## A table of mean nearest-neighbour distance, density of states at the Fermi level and formation energy for crystals of four elements

In this section we turn to 14 crystals of four elements, whose mean nearest-neighbour distance, density of states at the Fermi level and formation energy were calculated with PBE using VASP 6.6.1 and are set out in the table below.

| crystal | structure | mean nearest-neighbour distance (Å) | DOS at the Fermi level (states/eV per atom) | formation energy (eV/atom) |
|---|---|---|---|---|
| MgTiTlAg | F-43m | 2.94 | 0.70 | 0.06 |
| NbSiGeC | R3m | 2.07 | 0.58 | 0.29 |
| ZnCuSn2O6 | R3 | 2.06 | 0.48 | -1.29 |
| ZnAlCuBi2 | Pmmm | 2.76 | 0.46 | 0.29 |
| ZnAlCuSb2 | Pmmm | 2.70 | 0.44 | 0.22 |
| MgScTlAg | F-43m | 3.02 | 0.40 | -0.25 |
| HfTi2CN2 | I4/mmm | 2.13 | 0.39 | -1.44 |
| CdCuSn2O6 | R3 | 2.10 | 0.36 | -1.23 |
| GaInGeSe4 | I-4m2 | 2.65 | 0.34 | -0.27 |
| Zr2HfCN2 | P3m1 | 2.29 | 0.31 | -1.53 |
| LiMg2In2Ir3 | P-4m2 | 2.75 | 0.26 | -0.32 |
| Al2GaPtRu2 | Cmmm | 2.59 | 0.22 | -0.71 |
| AlInCu2Au2 | P-6m2 | 2.63 | 0.20 | -0.08 |
| Si2Ge3Sn2C | Fmm2 | 2.22 | 0.02 | 0.26 |

If one sets the formation energy against the density of states at the Fermi level, no consistent pattern emerges for these crystals. Among these crystals the density of states at the Fermi level is highest for MgTiTlAg, at 0.70 states/eV per atom, and lowest for Si2Ge3Sn2C, at 0.02 states/eV per atom.